Listed are 8 films that contain titanium with their ionisation energy, electron affinity and minimum direct gap, as calculated with PBE in CP2K 2026.2. Structural relaxation preceded the calculations and was done with LDA.

```
crystal           crystal structure    film  ionisation energy (eV)  electron affinity (eV)  minimum direct gap (eV)
HfTiO4(100)                 P-42_1m   9.3 Å                   7.631                     4.6                    3.008
TiZnMoO6(010)                    Cm   3.7 Å                   7.385                     4.5                    2.919
MgTi2O5(001)                   Cmcm  14.8 Å                   6.096                     3.8                    2.665
SrTiO3(100)                  I4/mcm   8.2 Å                   6.280                     3.7                    2.549
TiO2(001)                  I4_1/amd   7.1 Å                   6.144                     4.5                    1.985
ZrTi3O8(100)                   Cmmm   9.7 Å                   7.238                     5.6                    1.603
Cs2TiIBrCl4(100)               I4mm   7.4 Å                   6.322                     4.7                    1.598
TiSiO4(010)                    Cmmm   6.2 Å                   7.813                     6.4                    1.439
```

Crystals with a larger electron affinity generally have a higher ionisation energy. Although the electron affinity of ZrTi3O8(100) is larger than that of HfTiO4(100) (5.6 eV against 4.6 eV), its ionisation energy is lower (7.238 eV against 7.631 eV). The highest ionisation energy, 7.813 eV, belongs to TiSiO4(010), the lowest, 6.096 eV, to MgTi2O5(001).